**Calculated maximum atomic spin moment and maximum gap near the Fermi level of point defects in crystals that contain zirconium**

The 12 point defects in crystals that contain zirconium in the table below are compared by their maximum atomic spin moment and maximum gap near the Fermi level, which were computed with the unnamed code at the HSE06 level. All calculations were done on structures that had previously been relaxed with PBE.

```
crystal	crystal structure	defect	max. spin moment of an atom (μB)	max. gap near the Fermi level (eV)
ZrZnF6	Fm-3m	F interstitial, cell of 33 atoms	0.59	5.94
BaZrO3	I4/mcm	La-doped, cell of 30 atoms	0.24	4.32
ZrO2	P2_1/c	25% Ta	0.31	3.90
Ba2ZrSnO6	Fm-3m	N-doped, cell of 40 atoms	0.68	3.77
Zr3TiO8	I-42m	Li interstitial, cell of 25 atoms	0.66	3.33
ZrHf3O8	P1	Hf vacancy (site 1 of 3), cell of 23 atoms	0.77	2.94
ZrHfSi2O8	Pm	Si vacancy (site 2 of 2), cell of 23 atoms	1.19	2.66
Zr2HfTiO8	Pm	Cu-doped, cell of 48 atoms	0.81	2.50
ZrTi3O8	C222	Ti vacancy (site 2 of 2), cell of 35 atoms	1.12	2.21
ZrHfTi2O8	Pmm2	In-doped, cell of 24 atoms	0.77	1.67
ZrTi2Pb3O9	Cmm2	Sb-doped, cell of 30 atoms	0.11	1.50
ZrCdSeC	P3m1	Ta-doped, cell of 36 atoms	0.15	1.04
```

In this table, the maximum gap near the Fermi level and the maximum atomic spin moment do not seem to be related in any clear way. Of all the crystals in the table, the Si vacancy in ZrHfSi2O8 has the largest maximum atomic spin moment at 1.19 μB, while Sb-doped ZrTi2Pb3O9 has the smallest maximum atomic spin moment at 0.11 μB.